Calculated values of elastic constant C11, mean nearest-neighbour distance and shear modulus for crystals of space group P4/mmm

The table collects the calculated elastic constant C11, mean nearest-neighbour distance and shear modulus of 15 crystals of space group P4/mmm, obtained with SevenNet-0 as implemented in SevenNet.

```
crystal     C11 (GPa)  mean nearest-neighbour distance (Å)  shear modulus (GPa)
InAg2Au         106.8                                 2.97                  9.7
Hg2TeSe          70.2                                 2.99                 10.4
CoRuBi2O6       204.9                                 2.11                 16.7
NbVZn6          150.9                                 2.72                 32.3
Al4Ni3Cu        174.2                                 2.51                 32.9
TaAl            209.1                                 2.86                 35.1
CoCuMo2         311.9                                 2.61                 40.5
GaNiPt6         296.9                                 2.74                 45.1
NiAg            245.6                                 2.72                 45.3
VRuSi4          183.7                                 2.49                 51.8
TaNbPb2O6       305.7                                 2.19                 53.2
Zr2SnPbO6       292.8                                 2.27                 64.8
BaSrTiNbO6      283.4                                 2.17                 78.8
BaCaHf2O6       324.8                                 2.23                 89.1
Nb2CN           455.3                                 2.24                117.2
```

Crystals with a higher elastic constant C11 tend to have a higher shear modulus as well. The tendency does not hold for CoCuMo2 and BaSrTiNbO6. With an elastic constant C11 of 311.9 GPa, CoCuMo2 exceeds BaSrTiNbO6 (283.4 GPa), but its shear modulus, 40.5 GPa, is lower than that of BaSrTiNbO6, 78.8 GPa. Likewise, the elastic constant C11 of CoRuBi2O6 is higher than that of Al4Ni3Cu (204.9 GPa compared with 174.2 GPa), whereas its shear modulus is lower (16.7 GPa against 32.9 GPa). The shear modulus is highest for Nb2CN (117.2 GPa) and lowest for InAg2Au (9.7 GPa).